### Crystals that contain barium: minimum direct gaps

I calculated the minimum direct gaps of 9 crystals that contain barium with PBE in PySCF, and the results are in the table below. Before these calculations, the structures had been relaxed with r2SCAN. The mean atomic mass column does not come from the calculations but from the chemical formula.

| crystal | structure | mean atomic mass (u) | minimum direct gap (eV) |
|---|---|---|---|
| BaPCl | Cc | 67.9 | 0.8 |
| BaO2 | I4/mmm | 56.4 | 2.2 |
| BaSrTi2O6 | Fm-3m | 41.7 | 1.8 |
| BaTiO3 | R3m | 46.6 | 2.7 |
| BaSr2Sn3O6 | C2 | 63.7 | 0.2 |
| BaTe | rock salt | 132.5 | 2.0 |
| BaS | rock salt | 84.7 | 2.4 |
| BaCu2Se2 | I4/mmm | 84.5 | 0.3 |
| BaSe | rock salt | 108.2 | 2.3 |

BaTiO3 has the largest minimum direct gap in the table, 2.7 eV, and BaSr2Sn3O6 the smallest, 0.2 eV. I don't see a clear connection between the minimum direct gap and the mean atomic mass in these results. In the series BaS 2.4 eV, BaSe 2.3 eV, BaTe 2.0 eV, only one element changes, moving down a group of the periodic table, and the minimum direct gap falls at every step.